Below are the band gaps of 7 crystals of space group P3m1 that contain sulfur. They come from r2SCAN calculations in GPAW. We used structures relaxed with r2SCAN+D3(BJ). Mean atomic masses are taken from the formula alone.

| crystal | mean atomic mass (u) | band gap (eV) |
|---|---|---|
| PtTeS | 118.2 | 0.0 |
| Ga2SeS | 62.6 | 1.7 |
| WSnSe2S2 | 87.4 | 0.0 |
| TiSnSeS3 | 57.0 | 0.3 |
| In2SeS | 85.2 | 1.0 |
| NbSnSe2S2 | 72.3 | 0.0 |
| Al2SeS | 41.2 | 1.6 |

Consider Al2SeS 1.6 eV, Ga2SeS 1.7 eV, In2SeS 1.0 eV. Here one element is replaced by the next one down its group. The band gap rises at some steps and falls at others. Crystals with a higher mean atomic mass tend to have a smaller band gap. Ga2SeS and TiSnSeS3 go against this trend. The mean atomic mass of Ga2SeS is higher (62.6 u against 57.0 u). Yet its band gap is larger: 1.7 eV against 0.3 eV. The 3 crystals that contain tin have a mean band gap of 0.1 eV. The others have a mean of 1.1 eV.